## Table of band gap and effective electron mass for crystals that contain silicon

The table lists band gap and effective electron mass for 13 crystals that contain silicon. All values were calculated with PBEsol in VASP.

| crystal | structure | band gap (eV) | electron mass (mₑ) |
|---|---|---|---|
| Ba2SrSi6N2O12 | P3 | 4.616 | 0.47 |
| SiGeO4 | P6_3mc | 4.274 | 0.49 |
| MgZnSi2N4 | P2_1 | 3.657 | 0.35 |
| SiTe2O6 | P2_1/c | 3.512 | 0.97 |
| HfSi4GeN8 | I-4 | 2.492 | 0.51 |
| HfSiSn2O8 | I-4 | 2.324 | 0.32 |
| Si3Ge3N8 | Imm2 | 2.077 | 0.37 |
| Ca2SiSnP4 | I-4 | 1.169 | 0.63 |
| MgAg2SiSe4 | I-4 | 1.038 | 0.13 |
| Si8GeSnC10 | Pm | 0.931 | 0.32 |
| SiGe2PbO8 | Cmm2 | 0.760 | 0.19 |
| ZnAu2SiSe2S2 | C2 | 0.622 | 0.18 |
| CdAgAuSiS4 | I-4 | 0.564 | 0.12 |

There is a tendency here. Crystals with a larger effective electron mass usually have a larger band gap. Ca2SiSnP4 goes against this: its effective electron mass is larger than that of MgZnSi2N4 (0.63 mₑ against 0.35 mₑ), yet its band gap is smaller (1.169 eV against 3.657 eV). The largest effective electron mass is that of SiTe2O6, at 0.97 mₑ. The smallest effective electron mass is that of CdAgAuSiS4, at 0.12 mₑ. PBEsol usually gives band gaps below the measured values.